### Table of volume per atom and formation energy for crystals of space group Imm2

The following table holds calculated values of the volume per atom and formation energy for 12 crystals of space group Imm2. The calculations were done with PET-OMat-S in UPET 0.3.1. No calculation was needed for the mean atomic mass, since it follows from the formula.

```json
[
  {"crystal": "Cd2SnTeS2", "volume per atom (Å³)": 24.81, "formation energy (eV/atom)": -0.3795, "mean atomic mass (u)": 89.21},
  {"crystal": "GeSnC", "volume per atom (Å³)": 18.10, "formation energy (eV/atom)": 0.5758, "mean atomic mass (u)": 67.78},
  {"crystal": "V4Co4N", "volume per atom (Å³)": 11.15, "formation energy (eV/atom)": -0.1706, "mean atomic mass (u)": 50.39},
  {"crystal": "ZnHgPbTe3", "volume per atom (Å³)": 37.81, "formation energy (eV/atom)": -0.2500, "mean atomic mass (u)": 142.66},
  {"crystal": "HfNb3N4", "volume per atom (Å³)": 11.10, "formation energy (eV/atom)": -1.2459, "mean atomic mass (u)": 64.15},
  {"crystal": "HfMoN2", "volume per atom (Å³)": 11.08, "formation energy (eV/atom)": -0.9768, "mean atomic mass (u)": 75.61},
  {"crystal": "AlIn2Sb3", "volume per atom (Å³)": 34.25, "formation energy (eV/atom)": -0.1176, "mean atomic mass (u)": 103.65},
  {"crystal": "In7AsP6", "volume per atom (Å³)": 26.88, "formation energy (eV/atom)": -0.2300, "mean atomic mass (u)": 76.04},
  {"crystal": "MnZnCdS3", "volume per atom (Å³)": 22.67, "formation energy (eV/atom)": -0.6680, "mean atomic mass (u)": 54.82},
  {"crystal": "LiIr3", "volume per atom (Å³)": 13.87, "formation energy (eV/atom)": -0.1884, "mean atomic mass (u)": 145.90},
  {"crystal": "Sc2GaBN4", "volume per atom (Å³)": 10.55, "formation energy (eV/atom)": -0.5998, "mean atomic mass (u)": 28.31},
  {"crystal": "Y2Sc2Ga3N7", "volume per atom (Å³)": 11.83, "formation energy (eV/atom)": -1.0002, "mean atomic mass (u)": 41.07}
]
```

The volume per atom is largest for ZnHgPbTe3 (37.81 Å³) and smallest for Sc2GaBN4 (10.55 Å³). A tendency can be seen for the mean atomic mass to be higher where the volume per atom is larger. An exception is seen with In7AsP6 and LiIr3: In7AsP6 has the larger volume per atom (26.88 Å³ against 13.87 Å³), yet its mean atomic mass (76.04 u) is lower than that of LiIr3 (145.90 u). The tendency is also broken by MnZnCdS3 and HfMoN2. Although a larger volume per atom is found for MnZnCdS3 (22.67 Å³, compared with 11.08 Å³ for HfMoN2), its mean atomic mass, 54.82 u, is lower than the 75.61 u of HfMoN2. For the 5 crystals that contain nitrogen, the mean volume per atom is 11.14 Å³. For the remaining ones, it is 25.48 Å³.

Some of the crystals here exist only on paper, and calculations of this kind cannot show whether all of them can be made.